Point defects in crystals that contain copper, distance to the site's neighbours and change in volume per atom

Calculated distance to the site's neighbours and change in volume per atom for 17 point defects in crystals that contain copper (PET-OMAD-S, UPET).

| crystal | crystal structure | defect | mean distance to neighbours (Å) | change in volume (%) |
|---|---|---|---|---|
| InCuSe2 | R3m | 25% I | 3.05 | 9.39 |
| ZnCuTeS | R3m | 25% Sb | 2.63 | 5.96 |
| Ba2YCu3O7 | Pmmm | 16.7% In | 2.08 | 4.26 |
| Al3Cu | P4/mmm | Sn-doped, cell of 32 atoms | 2.92 | 2.23 |
| Al8NiCuMo2 | P4/mmm | Cd-doped, cell of 24 atoms | 2.86 | 1.51 |
| AlGaCu2Se4 | I-4 | Sb-doped, cell of 32 atoms | 2.52 | 1.44 |
| Co2CuS4 | spinel | 12.5% Si | 2.28 | 1.25 |
| CuPdP | P-62m | 11.1% S | 2.50 | 0.45 |
| Al2CuIr | Pmmm | 25% Si, −3% biaxial strain in the (100) plane | 2.73 | 0.31 |
| Zr3Cu4Si2 | P-62m | 16.7% As | 2.49 | 0.31 |
| CuAuSn8 | C222 | 4.17% Sb | 2.94 | 0.19 |
| CdCu2GeTe4 | I-42m | 3.12% Bi | 2.69 | 0.18 |
| Al2Cu | I4/mcm | Ga-doped, cell of 24 atoms | 2.92 | 0.10 |
| Al4CuPt | R-3m | Ge-doped, cell of 24 atoms | 2.52 | 0.06 |
| CuAg5Sn2 | Pm | 10% Au, +0.8% biaxial strain in the (001) plane | 2.92 | 0.04 |
| Al3CuAg2 | P3m1 | Zn-doped, cell of 24 atoms | 2.81 | -0.42 |
| CuO | P4_2/mmc | H-doped, cell of 32 atoms | 1.79 | -1.34 |

Sorting by change in volume per atom does not put the distance to the site's neighbours in any recognisable order. Range of change in volume per atom: from -1.34 % for H-doped CuO up to 9.39 % for InCuSe2 with 25% I.